### Table of fluorine vacancies with their outward shift of the neighbours, gap between filled and empty levels, maximum atomic spin moment and defect formation energy

The table below lists the outward shift of the neighbours, gap between filled and empty levels, maximum atomic spin moment and defect formation energy of 17 fluorine vacancies, all calculated with PBEsol in VASP.

```
crystal	crystal structure	defect	mean outward shift of neighbours (Å)	gap between filled and empty levels (eV)	max. spin moment of an atom (μB)	defect formation energy (eV)
K2NaAlF6	Fm-3m	F vacancy, cell of 39 atoms	0.0	0.97	0.079	6.666
LiF	I4/mmm	F vacancy, −1.6% biaxial strain in the (001) plane, cell of 31 atoms	0.0	1.63	0.018	7.070
KBe2BO3F2	R32	F vacancy, cell of 35 atoms	0.1	0.63	0.153	6.697
K2SiF6	Fm-3m	F vacancy, cell of 35 atoms	-0.1	1.45	0.203	6.264
KMgF3	cubic perovskite	F vacancy, cell of 34 atoms	0.0	0.92	0.040	6.785
Mg3ZnF8	Immm	F vacancy (site 2 of 3), cell of 35 atoms	-0.1	0.51	0.254	6.041
ScF3	ReO3 type	F vacancy, cell of 31 atoms	0.0	0.34	0.212	1.263
AlTlF4	I4/mcm	F vacancy (2-fold site), cell of 23 atoms	0.0	0.02	0.050	6.592
CsKNiF6	F-43m	F vacancy, cell of 35 atoms	0.0	0.25	0.731	2.036
Cs2HfF6	P-3m1	F vacancy, cell of 26 atoms	0.0	0.91	0.266	6.574
Sr3CaHF7	Amm2	F vacancy (site 4 of 5), cell of 23 atoms	0.0	0.59	0.041	6.447
Na2CuF4	P2_1/c	F vacancy (3-fold site), cell of 27 atoms	0.1	0.00	0.639	3.179
Li2MnF4	Cmmm	F vacancy (4-fold site), cell of 27 atoms	0.0	0.98	4.543	5.512
PbF2	Pnma	F vacancy (3-fold site), cell of 23 atoms	-0.1	0.22	0.153	1.445
CsBe2BO3F2	R32	F vacancy, cell of 35 atoms	0.1	0.63	0.143	6.659
BaF2	fluorite	F vacancy, cell of 23 atoms	0.0	0.40	0.048	6.397
CrF3	R-3c	F vacancy, cell of 31 atoms	0.0	0.13	3.163	1.211
```

The maximum atomic spin moment and the defect formation energy tend to move in opposite directions here. Where the maximum atomic spin moment is larger, the defect formation energy is usually lower. One exception is the F vacancy in KBe2BO3F2 compared with the F vacancy in Sr3CaHF7: the maximum atomic spin moment of the F vacancy in KBe2BO3F2 is larger (0.153 μB against 0.041 μB), but its defect formation energy is higher, at 6.697 eV against 6.447 eV. At the top end for maximum atomic spin moment is the F vacancy in Li2MnF4 with 4.543 μB. At the bottom is the F vacancy in LiF with 0.018 μB.

Note on the defects: they are neutral, and the reference for added or removed atoms is the pure elements.